For 9 crystals that contain tellurium we calculated the band gaps with r2SCAN+D4, using the unnamed code, and the results are collected in the following table. The mean atomic mass in the table is not a result of the calculations. It follows directly from the formula.

```
crystal,mean atomic mass (u),band gap (eV)
TeO2 (P2_12_12_1),53.20,3.5
TeO2 (P4_12_12),53.20,3.5
SnTe (zinc blende),123.16,0.1
Na2Te (antifluorite),57.86,2.7
GeSb4Te7 (P-3m1),121.07,0.4
TeO2 (Pbca),53.20,2.6
HgTe (P3_121),164.09,0.8
CdTe (rock salt),120.00,0.0
Sb2Te3 (tetradymite),125.26,0.3
```

- Among the crystals that contain oxygen, 3 in all, the mean band gap is 3.2 eV, while the remaining crystals average 0.7 eV.
- On the whole, the band gap goes down as the mean atomic mass goes up: where the mean atomic mass is higher, the band gap tends to be smaller.
- HgTe and CdTe go against this. Although HgTe has the higher mean atomic mass of the two, 164.09 u against 120.00 u, its band gap is larger, 0.8 eV against 0.0 eV.